### Exercise: comparing change in volume per atom and maximum gap near the Fermi level across point defects in crystals that contain phosphorus

Here are 8 point defects in crystals that contain phosphorus together with their change in volume per atom and maximum gap near the Fermi level. These values are calculated, not measured: the method is PBE, and the program is VASP.

| crystal | crystal structure | defect | change in volume (%) | max. gap near the Fermi level (eV) |
|---|---|---|---|---|
| Ga3As2P | P3m1 | C-doped, cell of 24 atoms | -4.028 | 0.38 |
| GaAlP2 | P-4m2 | Si-doped, cell of 32 atoms | -0.932 | 1.51 |
| GaIn2P3 | P3m1 | Ge-doped, cell of 24 atoms | -0.717 | 0.35 |
| InP | zinc blende | Hg-doped, cell of 32 atoms | -0.185 | 0.35 |
| Ga5AsP4 | I-4 | Ge-doped, cell of 40 atoms | 0.128 | 1.22 |
| AlP | wurtzite | As-doped, cell of 36 atoms | 0.662 | 1.93 |
| AlGa4As4P | R3m | Sb-doped, cell of 30 atoms | 1.663 | 0.32 |
| GaP | zinc blende | 25% Se | 5.775 | 1.07 |

The maximum gap near the Fermi level ranges from 0.32 eV for Sb-doped AlGa4As4P up to 1.93 eV for As-doped AlP. Comparing maximum gap near the Fermi level with change in volume per atom, we find no clear relation between the two in this table. The mean maximum gap near the Fermi level is 1.25 eV for the 3 crystals that contain aluminium and 0.67 eV for those that do not.